Maximum zone-centre phonon frequency without LO shift, mean nearest-neighbour distance and density of states near the Fermi level of crystals that contain selenium

The table below holds 9 crystals that contain selenium. Its columns give the maximum zone-centre phonon frequency without LO shift, mean nearest-neighbour distance and density of states near the Fermi level. The values come from calculations with PBEsol in the unnamed plane-wave code. The column for mean atomic mass comes from the chemical formula alone.

```
crystal       structure  mean atomic mass (u)  max. phonon at Γ, no LO shift (cm⁻¹)  mean nearest-neighbour distance (Å)  DOS within 0.2 eV of the Fermi level (states/eV per atom)
AlGaCu2Se2O2         C2                  51.7                                690.97                                 2.05                                                        0.1
ZnSnSe2            R-3m                  85.5                                155.05                                 2.75                                                        0.2
CdPbSe2          P4/mmm                 119.4                                127.76                                 2.94                                                        0.2
ZnCu2PbSe2S2       Fmm2                  77.7                                295.35                                 2.35                                                        0.3
ZnCu2PbSe4          I-4                  89.4                                206.98                                 2.43                                                        0.3
CuSe           P4_2/mmc                  71.3                                253.89                                 2.39                                                        0.3
Cu2SeS            P-6m2                  59.5                                222.23                                 2.48                                                        0.7
CoSe          NiAs type                  69.0                                251.70                                 2.41                                                        0.9
RbSe2            I4/mmm                  81.1                                317.41                                 2.63                                                        1.0
```

The mean nearest-neighbour distance and the maximum zone-centre phonon frequency without LO shift tend to move in opposite directions. A larger mean nearest-neighbour distance mostly comes with a lower maximum zone-centre phonon frequency without LO shift. Compare RbSe2 with CoSe. The mean nearest-neighbour distance of RbSe2 is larger, 2.63 Å against 2.41 Å. But the maximum zone-centre phonon frequency without LO shift of RbSe2 is higher, 317.41 cm⁻¹ against 251.70 cm⁻¹. The mean nearest-neighbour distance is largest for CdPbSe2 (2.94 Å). It is smallest for AlGaCu2Se2O2 (2.05 Å).